### A table of ionisation energy, electron affinity and band gap for single layers

For 13 single layers, the ionisation energy, electron affinity and band gap were calculated with revPBE using PySCF 2.15.1, and the results are collected in the following table. Before these calculations, all structures were relaxed with PBE.

\begin{tabular}{lrrr}
\hline
crystal & ionisation energy (eV) & electron affinity (eV) & band gap (eV) \\
\hline
ZrHf3Se8 & 5.707 & 5.05 & 0.66 \\
WMoSe2S2 & 5.318 & 3.71 & 1.61 \\
WMoSe4 & 5.072 & 3.58 & 1.49 \\
CrI2Cl & 5.868 & 4.55 & 1.31 \\
ZnHgCl4 & 7.450 & 4.93 & 2.52 \\
CrCl3 & 6.676 & 4.75 & 1.93 \\
Pt3Se4S2 & 5.707 & 4.15 & 1.56 \\
PtS2 & 6.127 & 4.29 & 1.83 \\
WMoS4 & 5.626 & 3.94 & 1.69 \\
BiSb3Te6 & 4.513 & 3.88 & 0.64 \\
W3MoS8 & 5.564 & 3.82 & 1.74 \\
WMo3S8 & 5.681 & 4.04 & 1.64 \\
MoTeSe & 4.921 & 3.75 & 1.17 \\
\hline
\end{tabular}

At one end of the range lies ZnHgCl4, with an ionisation energy of 7.450 eV. At the other lies BiSb3Te6, with 4.513 eV. On the whole, a higher ionisation energy goes with a larger electron affinity in this table. Compared with BiSb3Te6, WMoSe2S2 has the higher ionisation energy (5.318 eV against 4.513 eV). Even so, its electron affinity is smaller: 3.71 eV against 3.88 eV. Taken on their own, the 3 crystals that contain chlorine give a mean ionisation energy of 6.665 eV, against 5.424 eV for the rest.